# Results for crystals of space group P3m1 (maximum atomic spin moment and lattice parameter a)

I calculated the maximum atomic spin moment and lattice parameter a of 17 crystals of space group P3m1 with rev-vdW-DF2, using VASP, and the values are collected in the table below.

```
crystal      max. spin moment of an atom (μB)  a (Å)
MgTiGe2Te5                               0.24  4.073
NbReMo2S8                                0.28  3.221
ReMoSeS3                                 0.37  3.237
Ti2Si3Sn2C3                              0.38  3.150
V2Mo2Te5Se3                              0.83  3.463
V4Te5Se3                                 0.87  3.482
VPbAsN                                   1.04  3.249
HfVSe2S2                                 1.15  3.518
VSnSe3S                                  1.26  3.633
VPtSe3S                                  1.35  3.599
Zr2HfVTe8                                1.46  3.877
VPt3Se7S                                 1.52  3.708
CrPCl                                    2.35  3.451
Ti2CrSe4S2                               2.44  3.454
CrMoSnSe6                                2.59  3.590
CrAsCl                                   2.97  3.299
CrSbCl                                   3.36  3.427
```

In this table, lattice parameter a does not follow maximum atomic spin moment in any consistent direction. In CrPCl 2.35 μB, CrAsCl 2.97 μB, CrSbCl 3.36 μB, each step down the group gives a larger value of maximum atomic spin moment. CrSbCl comes out on top in maximum atomic spin moment at 3.36 μB, while MgTiGe2Te5 sits at the bottom with 0.24 μB. For the 5 crystals that contain chromium I get a mean maximum atomic spin moment of 2.74 μB, against 0.90 μB for all the others.